Calculation results for crystals that contain rhodium, minimum optical phonon frequency, maximum zone-centre phonon frequency without LO shift and density

This table holds calculated minimum optical phonon frequency, maximum zone-centre phonon frequency without LO shift and density for 8 crystals that contain rhodium. The method was MACE-MPA-0, run in MACE 0.3.16.

```
crystal,min. optical phonon at Γ (cm⁻¹),"max. phonon at Γ, no LO shift (cm⁻¹)",density (g/cm³)
Co2RhW (P4/mmm),115,254,13.2
CuRh (Cmmm),-88,220,10.2
NbRh3 (Cu3Au type),123,191,11.1
TiAlRhIr (P4mm),98,341,10.7
HfRh3Ir3As4 (Amm2),26,291,13.0
AlCuRh (Fmmm),-142,347,7.7
Al10Co3PtRh (Pm),74,389,5.2
Al8CoCuRh2 (Cmmm),-60,376,4.6
```

The maximum zone-centre phonon frequency without LO shift is highest for Al10Co3PtRh and lowest for NbRh3. The values are 389 cm⁻¹ and 191 cm⁻¹. Crystals with a higher maximum zone-centre phonon frequency without LO shift mostly have a lower density. Co2RhW is an exception. Its maximum zone-centre phonon frequency without LO shift is higher than that of NbRh3, 254 cm⁻¹ against 191 cm⁻¹. Yet its density is higher, 13.2 g/cm³ against 11.1 g/cm³. A negative entry in the phonon table marks an imaginary frequency. Such a mode means the structure is unstable in this form. Calculations of this kind do not show whether all these crystals can be made. Some exist only on paper.